Using PBE in CP2K 2026.2, we computed the ionisation energy, electron affinity and minimum direct gap of 11 films with (10-10) faces. The table summarizes what came out. The structures used here were first relaxed with PBEsol. The tabulated values were then calculated on those fixed structures.

| crystal | crystal structure | film | ionisation energy (eV) | electron affinity (eV) | minimum direct gap (eV) |
|---|---|---|---|---|---|
| LuF3(10-10) | P-3m1 | 10.1 Å | 8.73 | 2.2 | 6.6 |
| LiBr(10-10) | wurtzite | 10.7 Å | 7.08 | 2.2 | 4.9 |
| CsRbCl2(10-10) | P-3m1 | 4.0 Å | 5.97 | 1.5 | 4.4 |
| ZnO(10-10) | wurtzite | 11.2 Å | 5.81 | 4.9 | 1.0 |
| BN(10-10) | wurtzite | 6.6 Å | 5.80 | 1.2 | 4.6 |
| AlN(10-10) | wurtzite | 13.5 Å | 5.73 | 2.9 | 2.9 |
| AlGa2N3(10-10) | – | 8 Å, Al at the surface | 5.42 | 3.6 | 1.9 |
| HgSe(10-10) | P3_121 | 6.1 Å | 5.25 | 4.4 | 0.8 |
| SiC(10-10) | wurtzite | 8.0 Å, H-capped | 4.99 | 1.9 | 3.3 |
| Ga2InN3(10-10) | – | 8 Å, In at the surface | 4.73 | 4.4 | 0.3 |
| Sc2InN3(10-10) | P-3m1 | 5.6 Å | 3.94 | 3.5 | 0.5 |

In most rows, a larger electron affinity is paired with a smaller minimum direct gap. Treat this as a tendency, not a rule. LuF3(10-10) and CsRbCl2(10-10) go against this tendency. The electron affinity of LuF3(10-10) (2.2 eV) is larger than that of CsRbCl2(10-10) (1.5 eV), yet its minimum direct gap (6.6 eV) is larger than the minimum direct gap of CsRbCl2(10-10) (4.4 eV). ZnO(10-10) and Sc2InN3(10-10) are a further exception. The electron affinity is larger for ZnO(10-10) (4.9 eV) than for Sc2InN3(10-10) (3.5 eV), but the minimum direct gap does not follow, since 1.0 eV for ZnO(10-10) is larger than 0.5 eV for Sc2InN3(10-10).